**Notes on minimum optical phonon frequency, density of states near the Fermi level, maximum zone-centre phonon frequency without LO shift and volume per atom of crystals that contain selenium**

I used the unnamed code with r2SCAN to calculate the minimum optical phonon frequency, density of states near the Fermi level, maximum zone-centre phonon frequency without LO shift and volume per atom of the 11 crystals that contain selenium in this table.

| crystal | structure | min. optical phonon at Γ (cm⁻¹) | DOS within 0.2 eV of the Fermi level (states/eV per atom) | max. phonon at Γ, no LO shift (cm⁻¹) | volume per atom (Å³) |
|---|---|---|---|---|---|
| CdGeSe2 | P4/mmm | −124 | 0.069 | 153.91 | 22.593 |
| AlWSe4 | Cmmm | −104 | 0.652 | 353.60 | 22.466 |
| GaAuTeSe | P4/mmm | −75 | 0.357 | 183.33 | 22.443 |
| CdPbSe2 | P4/mmm | 21 | 0.131 | 117.61 | 26.295 |
| Cu2AgSbSe4 | I-42m | 30 | 0.098 | 216.29 | 24.153 |
| CdSnSe2 | P4/mmm | 38 | 0.162 | 121.80 | 24.966 |
| CsSeN | Amm2 | 66 | 0.881 | 872.14 | 28.296 |
| CoSe | NiAs type | 106 | 0.764 | 214.94 | 14.385 |
| CuSe | P4_2/mmc | 110 | 0.348 | 244.63 | 20.896 |
| Pd3Se2 | R32 | 116 | 0.364 | 212.66 | 18.900 |
| NiSe | P4_2/mmc | 131 | 0.525 | 313.23 | 18.519 |

The density of states near the Fermi level ranges from 0.069 states/eV per atom for CdGeSe2 to 0.881 states/eV per atom for CsSeN. Sorting by maximum zone-centre phonon frequency without LO shift roughly sorts by density of states near the Fermi level too, since higher maximum zone-centre phonon frequencies without LO shift tend to come with higher densities of states near the Fermi level. One pair that does not fit is Cu2AgSbSe4 (maximum zone-centre phonon frequency without LO shift 216.29 cm⁻¹, density of states near the Fermi level 0.098 states/eV per atom) and GaAuTeSe (maximum zone-centre phonon frequency without LO shift 183.33 cm⁻¹, density of states near the Fermi level 0.357 states/eV per atom). The maximum zone-centre phonon frequency without LO shift of Cu2AgSbSe4 is higher, and still its density of states near the Fermi level is lower.

I list imaginary phonon frequencies as negative numbers here. Wherever one appears, the structure is not stable as it stands.